This table covers 14 crystals of space group Cm. Their formation energy and minimum direct gap were calculated with LDA using Quantum ESPRESSO. The mean atomic mass is not a calculated result. It follows from the chemical formula.

```
crystal       formation energy (eV/atom)  minimum direct gap (eV)  mean atomic mass (u)
GaIn4P5                            -0.24                    0.675                 68.39
AlGa6InAs6P2                       -0.32                    0.546                 66.98
Al2In2As3P                         -0.32                    0.670                 67.42
Ga3AlAs4                           -0.34                    0.632                 66.98
AlGa3P4                            -0.45                    1.383                 45.01
AlIn3N4                            -0.53                    0.472                 53.43
Cd4Se3S                            -0.56                    0.518                 89.83
ScIn3N4                            -0.64                    0.828                 55.68
Zn4Se3S                            -0.71                    1.418                 66.31
Al2Ga3InN6                         -0.97                    2.001                 38.50
ScInN2                             -1.09                    1.466                 46.95
ScGaN2                             -1.34                    2.059                 35.67
In2Cd3GeO8                         -1.60                    0.538                 54.82
ScAlN2                             -1.82                    2.325                 24.99
```

ScAlN2 shows the largest minimum direct gap in the table (2.325 eV), while AlIn3N4 shows the smallest (0.472 eV). In most cases, a crystal whose minimum direct gap is larger has a lower mean atomic mass. GaIn4P5 runs against this tendency: its minimum direct gap of 0.675 eV is larger than that of AlIn3N4 (0.472 eV), yet its mean atomic mass, 68.39 u, is higher than the 53.43 u of AlIn3N4. Among the 4 crystals that contain scandium, the minimum direct gap averages 1.669 eV. The remaining crystals average 0.885 eV. With each step down the group, the minimum direct gap decreases: ScAlN2 2.325 eV, ScGaN2 2.059 eV, ScInN2 1.466 eV. Some of these crystals exist only on paper, and calculations like these do not tell whether all of them can be made.